**Calculated distance to the site's neighbours and change in volume per atom for point defects in crystals that contain tin**

All 12 point defects in crystals that contain tin in the table were run through the unnamed plane-wave code with r2SCAN+SOC to obtain their distance to the site's neighbours and change in volume per atom.

```
crystal     crystal structure                      defect  mean distance to neighbours (Å)  change in volume (%)
Cu2HgSnTe4              I-42m  Na-doped, cell of 32 atoms                             2.93                 0.493
CuSn                NiAs type  Sb-doped, cell of 32 atoms                             2.69                 0.222
CdSnAs2                 P-4m2  Bi-doped, cell of 32 atoms                             2.89                 1.993
SiGe4Sn                  P3m1  Sb-doped, cell of 24 atoms                             2.69                 3.566
AuSn                NiAs type  Ta-doped, cell of 32 atoms                             2.74                -0.862
ZnSnAs2                 I-42d  Pb-doped, cell of 32 atoms                             2.70                 0.610
Au5Sn                     R32  Zr-doped, cell of 24 atoms                             2.91                -0.276
SnTe                rock salt  Ge-doped, cell of 32 atoms                             2.92                -2.681
ZnHgSn2Sb4                I-4                      20% Tl                             2.89                 1.109
Cu2ZnSnSe4              I-42m  Bi-doped, cell of 40 atoms                             2.88                 4.037
KSn2Cl5                I4/mcm  Cs-doped, cell of 32 atoms                             3.54                 3.171
ZnSnO3                    R-3                      25% Ta                             2.02                 1.118
```

Plotted against each other, distance to the site's neighbours and change in volume per atom scatter without a clear trend in this set. With almost equal distance to the site's neighbours, 2.93 Å for Na-doped Cu2HgSnTe4 and 2.88 Å for Bi-doped Cu2ZnSnSe4, the two still end up far apart in change in volume per atom, at 0.493 % and 4.037 %.